**Crystals that contain bismuth: effective electron mass and band gap**

The values of effective electron mass and band gap in this table are calculated, not measured. They come from r2SCAN+D3(BJ) runs in VASP 6.6.1 for 15 crystals that contain bismuth.

```
crystal             electron mass (mₑ)  band gap (eV)
Ge3Bi2O9 (P6_3/m)                 0.86          3.596
BiSCl (Pnma)                      0.66          2.163
BiSbTe2S (R3m)                    0.54          0.354
In5BiS9 (Cm)                      0.52          1.556
LiBiSCl2 (Cmcm)                   0.42          2.745
Bi4Se3SCl4 (Pm)                   0.39          2.028
BiSb3S8 (Cm)                      0.36          1.317
InBi2SbS6 (Cm)                    0.29          1.296
Cs2AgBiBr6 (Fm-3m)                0.29          1.614
BiSbTe2Se (C2)                    0.25          0.314
Bi5SbTe2S7 (Cm)                   0.19          0.669
BiSbTe2Se (Pm)                    0.17          0.389
Bi3SbTe5S (Cm)                    0.16          0.478
Bi3SbTe4S2 (Cm)                   0.14          0.555
BiSb3Te5Se (R3m)                  0.13          0.300
```

In this table, the effective electron mass tends to be larger where the band gap is larger. Cs2AgBiBr6 has a larger band gap than BiSbTe2S, at 1.614 eV against 0.354 eV. Yet its effective electron mass is smaller, at 0.29 mₑ against 0.54 mₑ.